### Calculated volume per atom and formation energy for crystals of space group Im-3m

This file covers 15 crystals of space group Im-3m. Their volume per atom and formation energy are results of calculations with PBEsol in VASP 6.6.1, not measured values. Mean atomic masses are derived from the formulas and do not depend on the calculations.

| crystal | mean atomic mass (u) | volume per atom (Å³) | formation energy (eV/atom) |
|---|---|---|---|
| Al3Ni4Sn | 54.3 | 12.6 | −0.4983 |
| Ta3In5 | 139.6 | 19.7 | 0.4322 |
| LiSc3Pd4 | 70.9 | 16.5 | −0.7679 |
| Cs4Sn3PbCl12 | 76.0 | 34.0 | −1.4990 |
| ZrCu4Pd3 | 83.1 | 13.8 | −0.1568 |
| Ti3AlCu4 | 53.1 | 13.7 | −0.1048 |
| Mn12Al3Ga | 50.6 | 11.6 | −0.0031 |
| Cs4ICl3 | 95.6 | 37.5 | −1.8848 |
| Al4NiRu3 | 58.7 | 12.8 | −0.6835 |
| Ti4Be3Ru | 39.9 | 13.0 | −0.2564 |
| Ti3Ni5 | 54.6 | 12.2 | −0.3151 |
| Hg4Pt | 199.5 | 24.4 | −0.1239 |
| Pt3Sn7 | 141.6 | 22.3 | −0.3464 |
| Ti3AlCo4 | 50.8 | 12.3 | −0.4936 |
| Ga4NiIr3 | 114.3 | 13.5 | −0.3758 |

In general, a higher mean atomic mass is accompanied by a larger volume per atom, with some exceptions. The tendency does not hold for Ti3Ni5 and Ti4Be3Ru. Although the mean atomic mass of Ti3Ni5 is higher (54.6 u compared with 39.9 u), its volume per atom, 12.2 Å³, is smaller than that of Ti4Be3Ru, 13.0 Å³. The volume per atom ranges from 11.6 Å³ for Mn12Al3Ga to 37.5 Å³ for Cs4ICl3.